Using r2SCAN (shifted to the r2SCAN0 gap) in VASP, I worked out the refractive index at 589 nm, refractive index at 193 nm, onset of strong absorption and median optical transition energy for 9 crystals that contain gallium, and these calculated values make up the table below.

```
crystal           refractive index at 589 nm  refractive index at 193 nm  onset of absorption above 10 per μm (eV)  median optical transition energy (eV)
AgGaS2 (I-42d)                          2.37                        2.90                                       4.3                                   8.05
Li2AlGaSe4 (I-4)                        2.19                        2.98                                       5.0                                   7.95
Al3GaC3 (Pm)                            2.63                        3.93                                       4.9                                   7.67
Al3Ga5C6 (Pm)                           2.80                        3.41                                       4.4                                   7.23
AlGaAg2Se4 (I-4)                        2.50                        2.78                                       3.9                                   7.14
AlGaCu2Se4 (I-4)                        2.65                        2.56                                       3.6                                   7.11
AlGa7C6 (Pm)                            2.93                        3.16                                       4.0                                   6.87
Ga4C3 (R-3m)                            2.98                        2.95                                       3.9                                   6.75
AlGaAu2Se4 (I-4)                        3.05                        2.30                                       2.9                                   5.93
```

- In most cases a higher refractive index at 193 nm goes with a higher onset of strong absorption.
- Al3Ga5C6 and Li2AlGaSe4 are a case where the tendency fails, since Al3Ga5C6 has the higher refractive index at 193 nm (3.41 compared with 2.98) but an onset of strong absorption that is lower (4.4 eV compared with 5.0 eV).
- Although the refractive index at 193 nm of Li2AlGaSe4 (2.98) is very close to that of Ga4C3 (2.95), the onset of strong absorption is quite different: 5.0 eV against 3.9 eV.